# Table of mean nearest-neighbour distance and bulk modulus for crystals of space group P4/nmm

The table lists the mean nearest-neighbour distance and bulk modulus of 16 crystals of space group P4/nmm, all calculated with PBEsol in the unnamed plane-wave code.

```
crystal     mean nearest-neighbour distance (Å)  bulk modulus (GPa)
BaIn2                                      3.22               27.70
BaAl2                                      2.97               29.07
Na2Ag2TeSe                                 2.87               36.05
LiCdBi                                     2.97               40.74
NaMnP                                      2.47               49.69
MgSnP                                      2.54               59.07
ThBi2                                      3.24               71.93
ThSb2                                      3.15               80.99
ThAs2                                      2.93              100.52
TaNbAl6                                    2.71              136.27
ZrCoGe2                                    2.53              140.45
TiNbCu                                     2.66              153.18
V2Pd                                       2.55              200.79
ZnFe2Co4Si                                 2.39              222.89
TaSN                                       2.26              223.26
TiWN                                       2.13              256.53
```

No crystal in the table had a mean nearest-neighbour distance above that of ThBi2, which was 3.24 Å, or below that of TiWN, which was 2.13 Å. Crystals with a higher bulk modulus mostly had a smaller mean nearest-neighbour distance. The tendency did not hold for TaNbAl6 and NaMnP. TaNbAl6 had a bulk modulus of 136.27 GPa and a mean nearest-neighbour distance of 2.71 Å, while NaMnP had 49.69 GPa and 2.47 Å, so the higher bulk modulus came with the larger mean nearest-neighbour distance. The series ThAs2 2.93 Å, ThSb2 3.15 Å, ThBi2 3.24 Å differed in one element only, taken from successive rows of one group. Each step down gave a higher mean nearest-neighbour distance.